### Formation energy and volume per atom of crystals that contain cobalt

Here we turn to 6 crystals that contain cobalt. Their formation energy and volume per atom, as calculated with PBE in VASP, are listed in the table that follows. We should add that the mean atomic mass does not come from the calculations, since it is fixed by the chemical formula alone.

<table>
<tr><th>crystal</th><th>formation energy (eV/atom)</th><th>volume per atom (Å³)</th><th>mean atomic mass (u)</th></tr>
<tr><td>Sm4Co4Si5As2 (I4/mmm)</td><td>-0.588</td><td>16.7</td><td>75.16</td></tr>
<tr><td>TiCoP (Pnma)</td><td>-1.156</td><td>12.2</td><td>45.92</td></tr>
<tr><td>NdCo3Si2 (Imma)</td><td>-0.650</td><td>14.1</td><td>62.87</td></tr>
<tr><td>PrCo9P5 (P6_3/mmc)</td><td>-0.682</td><td>12.6</td><td>55.08</td></tr>
<tr><td>NdCo4B4 (P4_2/n)</td><td>-0.465</td><td>10.5</td><td>47.02</td></tr>
<tr><td>La4CdCo (F-43m)</td><td>-0.205</td><td>29.3</td><td>121.16</td></tr>
</table>

In the table, La4CdCo has the highest formation energy and TiCoP the lowest, with values of -0.205 eV/atom and -1.156 eV/atom respectively. On the whole, crystals with a higher formation energy also tend to have a higher mean atomic mass, although the trend is not without exceptions. The tendency does not hold for NdCo4B4 and NdCo3Si2. With a higher formation energy (-0.465 eV/atom against -0.650 eV/atom), NdCo4B4 still has a lower mean atomic mass (47.02 u against 62.87 u). We should keep in mind that volumes from PBE tend to be slightly larger than measured, which makes the densities slightly too low.